Calculated Poisson's ratio and elastic constant C13 of crystals of space group P-6m2

This table gives Poisson's ratio and elastic constant C13 for 12 crystals of space group P-6m2. They were computed in the unnamed plane-wave code at the PBEsol level.

\begin{tabular}{lrr}
\hline
crystal & Poisson's ratio & C13 (GPa) \\
\hline
Mo2SbP & 0.27 & 158.57 \\
ZrHfN2 & 0.25 & 134.28 \\
Al2CuAg & 0.34 & 78.08 \\
TiV2CN2 & 0.23 & 114.84 \\
Nb2SiC & 0.34 & 124.34 \\
ZrNb2MoN4 & 0.28 & 188.00 \\
ZrTaAlC & 0.23 & 105.20 \\
ZrNb3N4 & 0.24 & 163.94 \\
Cu6RhIr & 0.41 & 132.01 \\
TaMo3N4 & 0.23 & 222.99 \\
Ta3W2N5 & 0.28 & 235.90 \\
NbRuGe & 0.32 & 100.24 \\
\hline
\end{tabular}

At nearly equal elastic constant C13, 134.28 GPa for ZrHfN2 and 132.01 GPa for Cu6RhIr, the two crystals differ clearly in Poisson's ratio, with 0.25 and 0.41. Within this table, the Poisson's ratio does not follow the elastic constant C13 in any clear way. The 6 crystals that contain nitrogen have a mean Poisson's ratio of 0.25, the others one of 0.32.